The table lists mean nearest-neighbour distance, surface energy and minimum direct gap for 20 films that contain aluminium, calculated with PBEsol in Quantum ESPRESSO 7.5.

```json
[
  {"crystal": "CaAlAs(11-20)", "crystal structure": "P3m1", "film": "5.9 Å", "mean nearest-neighbour distance (Å)": 2.64, "surface energy (J/m²)": 0.75, "minimum direct gap (eV)": 0.3},
  {"crystal": "AlIn2SbP2(010)", "crystal structure": "Imm2", "film": "8.5 Å", "mean nearest-neighbour distance (Å)": 2.51, "surface energy (J/m²)": 0.65, "minimum direct gap (eV)": 0.7},
  {"crystal": "AlInAsP(11-20)", "crystal structure": "R3m", "film": "10.2 Å", "mean nearest-neighbour distance (Å)": 2.43, "surface energy (J/m²)": 0.69, "minimum direct gap (eV)": 1.2},
  {"crystal": "AlInP2(11-20)", "crystal structure": "R3m", "film": "10.0 Å", "mean nearest-neighbour distance (Å)": 2.39, "surface energy (J/m²)": 0.79, "minimum direct gap (eV)": 1.4},
  {"crystal": "Sc3AlInN5(010)", "crystal structure": "Imm2", "film": "9.0 Å", "mean nearest-neighbour distance (Å)": 2.15, "surface energy (J/m²)": 1.11, "minimum direct gap (eV)": 0.9},
  {"crystal": "InAlN2(110)", "crystal structure": "P4/mmm", "film": "8.8 Å", "mean nearest-neighbour distance (Å)": 2.10, "surface energy (J/m²)": 0.74, "minimum direct gap (eV)": 1.7},
  {"crystal": "ScAlGaN3(010)", "crystal structure": "Imm2", "film": "4.3 Å", "mean nearest-neighbour distance (Å)": 2.07, "surface energy (J/m²)": 1.06, "minimum direct gap (eV)": 2.0},
  {"crystal": "GaAlN2(110)", "crystal structure": "P4/mmm", "film": "8.3 Å", "mean nearest-neighbour distance (Å)": 2.04, "surface energy (J/m²)": 1.23, "minimum direct gap (eV)": 1.7},
  {"crystal": "CaLaAlO4(100)", "crystal structure": "I4mm", "film": "5.6 Å", "mean nearest-neighbour distance (Å)": 2.01, "surface energy (J/m²)": 1.46, "minimum direct gap (eV)": 2.2},
  {"crystal": "YAlN2(11-20)", "crystal structure": "P3m1", "film": "8.6 Å", "mean nearest-neighbour distance (Å)": 1.98, "surface energy (J/m²)": 0.89, "minimum direct gap (eV)": 1.8},
  {"crystal": "La2AlGaO6(100)", "crystal structure": "I4/m", "film": "8.1 Å", "mean nearest-neighbour distance (Å)": 1.97, "surface energy (J/m²)": 1.22, "minimum direct gap (eV)": 3.3},
  {"crystal": "ScAlN2(11-20)", "crystal structure": "R-3m", "film": "6.0 Å", "mean nearest-neighbour distance (Å)": 1.97, "surface energy (J/m²)": 2.65, "minimum direct gap (eV)": 1.5},
  {"crystal": "AlInO3(11-20)", "crystal structure": "R3c", "film": "7.7 Å", "mean nearest-neighbour distance (Å)": 1.90, "surface energy (J/m²)": 1.41, "minimum direct gap (eV)": 1.8},
  {"crystal": "NaLiAl2O4(010)", "crystal structure": "C2/m", "film": "4.3 Å", "mean nearest-neighbour distance (Å)": 1.90, "surface energy (J/m²)": 1.94, "minimum direct gap (eV)": 2.4},
  {"crystal": "YAlO3(11-20)", "crystal structure": "P3m1", "film": "5.0 Å", "mean nearest-neighbour distance (Å)": 1.84, "surface energy (J/m²)": 0.43, "minimum direct gap (eV)": 3.5},
  {"crystal": "NbAlO4(100)", "crystal structure": "C2/m", "film": "5.8 Å", "mean nearest-neighbour distance (Å)": 1.84, "surface energy (J/m²)": 0.68, "minimum direct gap (eV)": 3.9},
  {"crystal": "ScAlCu2O4(010)", "crystal structure": "C2/m", "film": "6.1 Å", "mean nearest-neighbour distance (Å)": 1.84, "surface energy (J/m²)": 1.00, "minimum direct gap (eV)": 2.0},
  {"crystal": "Li5AlO4(010)", "crystal structure": "Pmmn", "film": "6.4 Å", "mean nearest-neighbour distance (Å)": 1.81, "surface energy (J/m²)": 1.03, "minimum direct gap (eV)": 3.2},
  {"crystal": "Al2O3(11-20)", "crystal structure": "R3m", "film": "9.1 Å", "mean nearest-neighbour distance (Å)": 1.80, "surface energy (J/m²)": 1.62, "minimum direct gap (eV)": 3.5},
  {"crystal": "Al2B3N5(100)", "crystal structure": "C2", "film": "12.5 Å", "mean nearest-neighbour distance (Å)": 1.59, "surface energy (J/m²)": 2.46, "minimum direct gap (eV)": 3.6}
]
```

NbAlO4(100) has the largest minimum direct gap in the table, 3.9 eV, and CaAlAs(11-20) the smallest, 0.3 eV. As a rule, the entries with larger minimum direct gaps show smaller mean nearest-neighbour distances. Compare ScAlGaN3(010) with ScAlN2(11-20): minimum direct gap 2.0 eV and 1.5 eV, mean nearest-neighbour distance 2.07 Å and 1.97 Å. Here the larger minimum direct gap comes with the larger mean nearest-neighbour distance. The 9 crystals that contain oxygen have a mean minimum direct gap of 2.9 eV, the others one of 1.5 eV.